Crystals that contain chlorine compared by volumes per atom

We calculated the volumes per atom of 15 crystals that contain chlorine with PET-OMAD-S, running the calculations in UPET. The table gathers the results. The mean atomic mass was not calculated in the usual sense. You can get it from the formula alone.

```
crystal             volume per atom (Å³)  mean atomic mass (u)
Li4ICl3 (Pm-3m)                    19.09                  32.6
K2GeSnCl6 (P4/mmm)                 30.22                  48.2
Cs2Pb2BrCl5 (Cmmm)                 36.39                  93.7
CsKCl2 (P4/mmm)                    36.65                  60.7
Cs2TiBr3Cl3 (R3m)                  31.51                  73.3
RbK2BiCl6 (Fm-3m)                  37.25                  58.5
Cs2PdCl4 (P4/mmm)                  35.94                  73.4
Ca2BrCl3 (P-6m2)                   34.22                  44.4
ZnCl2 (Pnnm)                       20.35                  45.4
KClO3 (R3m)                        16.85                  24.5
Cu3TeS3Cl (R3m)                    19.41                  56.2
Cs2ICl (P4/mmm)                    49.35                 107.0
Cs6Cl4O (R-3c)                     37.25                  86.8
Li2HClO (Pnma)                     14.51                  13.3
Sr2Cl2O (Cmmm)                     23.20                  52.4
```

Sort the rows by mean atomic mass and the volume per atom mostly climbs along with it, so a higher mean atomic mass usually means a larger volume per atom. The trend breaks for Cu3TeS3Cl and Ca2BrCl3: Cu3TeS3Cl has a higher mean atomic mass (56.2 u, against 44.4 u for Ca2BrCl3), but the volume per atom of Cu3TeS3Cl is smaller, at 19.41 Å³ against 34.22 Å³. For volume per atom, the table runs from 14.51 Å³ for Li2HClO up to 49.35 Å³ for Cs2ICl.